Comparing defect formation energy and outward shift of the neighbours across hafnium vacancies

I calculated the defect formation energy and outward shift of the neighbours of 10 hafnium vacancies with r2SCAN. The program used was VASP. The results are collected in the table.

```
crystal    crystal structure                                      defect  defect formation energy (eV)  mean outward shift of neighbours (Å)
HfTi3N4                 R-3m                Hf vacancy, cell of 31 atoms                          2.17                                  0.07
Hf8N5                  P-4m2  Hf vacancy (site 4 of 4), cell of 25 atoms                          0.98                                  0.03
Hf2GeSnO8               Pmmm  Hf vacancy (site 2 of 3), cell of 23 atoms                         18.14                                  0.13
Zr2Hf2N3                 R3m  Hf vacancy (3-fold site), cell of 27 atoms                          3.34                                  0.07
HfTiCN                   R3m                Hf vacancy, cell of 27 atoms                          5.21                                  0.10
Mg2Hf3O8              P6_3mc                Hf vacancy, cell of 25 atoms                         14.96                                  0.24
HfCu2P2                P-3m1                Hf vacancy, cell of 29 atoms                          4.43                                 -0.02
Hf5Ga3              P6_3/mcm  Hf vacancy (8-fold site), cell of 31 atoms                          1.87                                 -0.07
Hf2SiGeO8                I-4  Hf vacancy (site 1 of 2), cell of 23 atoms                         17.91                                  0.20
HfTiCO                   R3m                Hf vacancy, cell of 27 atoms                          2.34                                  0.11
```

The outward shift of the neighbours ranges from -0.07 Å for the Hf vacancy in Hf5Ga3 to 0.24 Å for the Hf vacancy in Mg2Hf3O8. When the defect formation energy is higher, the outward shift of the neighbours is usually larger too. One exception can be seen when the Hf vacancy in HfCu2P2 is compared with the Hf vacancy in HfTi3N4. The Hf vacancy in HfCu2P2 has the higher defect formation energy, 4.43 eV against 2.17 eV. But its outward shift of the neighbours is smaller, -0.02 Å against 0.07 Å.

All defects here carry no charge. The energies refer to atoms exchanged with the pure elements.